# Calculated lattice parameter a, band gap and density of crystals of space group Fm-3m that contain fluorine

The table lists the lattice parameter a, band gap and density of 7 crystals of space group Fm-3m that contain fluorine, as calculated with LAK in VASP. Unlike the other columns, the mean atomic mass follows directly from the formula.

| crystal | mean atomic mass (u) | a (Å) | band gap (eV) | density (g/cm³) |
|---|---|---|---|---|
| K2CrF6 | 27 | 8.0234 | 0.0 | 3.14 |
| Rb2CaMgF6 | 35 | 8.4747 | 7.9 | 3.81 |
| Rb2CrF6 | 37 | 8.3835 | 0.0 | 3.80 |
| Rb2NiF6 | 38 | 8.3414 | 2.7 | 3.93 |
| Cs2SiF6 | 45 | 8.8088 | 8.0 | 3.96 |
| Cs2NaCrF6 | 45 | 8.6752 | 3.7 | 4.63 |
| Cs2NiF6 | 49 | 8.8488 | 2.6 | 4.20 |

The lattice parameter a ranges from 8.0234 Å for K2CrF6 to 8.8488 Å for Cs2NiF6. A tendency is seen for the mean atomic mass to rise with the lattice parameter a: a larger lattice parameter a mostly goes with a higher mean atomic mass. One exception is given by Rb2CaMgF6, whose lattice parameter a (8.4747 Å) is larger than that of Rb2NiF6 (8.3414 Å) while its mean atomic mass (35 u) is lower than that of Rb2NiF6 (38 u). A mean lattice parameter a of 8.7776 Å is found for the 3 crystals that contain caesium, compared with 8.3057 Å for the rest.